Crystals that contain oxygen: minimum direct gaps

10 crystals that contain oxygen with their minimum direct gaps, calculated with PBEsol+SOC in VASP. Before these calculations, all structures were relaxed with HSE06. Mean atomic mass: from the formula, not from the calculations.

| crystal | mean atomic mass (u) | minimum direct gap (eV) |
|---|---|---|
| Sr3PbO4 (Pm-3m) | 66.8 | 0.45 |
| BiFeO3 (R3c) | 62.6 | 0.82 |
| In2O3 (R-3c) | 55.5 | 1.17 |
| ZnSnO3 (R-3) | 46.4 | 1.62 |
| BaSr3O4 (Pm-3m) | 58.0 | 2.25 |
| Ga2O3 (R-3c) | 37.5 | 2.99 |
| MgSnO3 (R-3) | 38.2 | 3.08 |
| Sr3CaO4 (Pm-3m) | 45.9 | 3.16 |
| La2AlInO6 (R-3) | 51.6 | 4.28 |
| Al2O3 (R-3c) | 20.4 | 6.18 |

Mean atomic mass tends to fall as minimum direct gap rises in this table. For La2AlInO6 the minimum direct gap is larger than for Ga2O3 (4.28 eV, 2.99 eV), but the mean atomic mass is higher (51.6 u, 37.5 u). Al2O3 tops the table in minimum direct gap with 6.18 eV, and Sr3PbO4 comes last with 0.45 eV.